For 8 crystals of space group P-42m, we calculated the band gaps with LDA as implemented in PySCF 2.15.1. Structural relaxation was carried out earlier with a separate method, PBEsol. Unlike the other columns, the mean atomic mass was not calculated but taken from the formula.

| crystal | mean atomic mass (u) | band gap (eV) |
|---|---|---|
| In2CdSe4 | 93.99 | 0.8 |
| ScAl2GaN4 | 28.08 | 3.0 |
| Si14GeSn | 36.53 | 0.4 |
| Ga2CdSe4 | 81.11 | 0.9 |
| Al2GaInN4 | 36.82 | 2.0 |
| Si14GePb | 42.06 | 0.2 |
| YAl2GaN4 | 33.58 | 1.9 |
| Si14GeC | 29.86 | 0.2 |

The mean band gap is 2.3 eV among the 3 crystals that contain aluminium and 0.5 eV among the others. No consistent trend connects the band gap with the mean atomic mass in this table.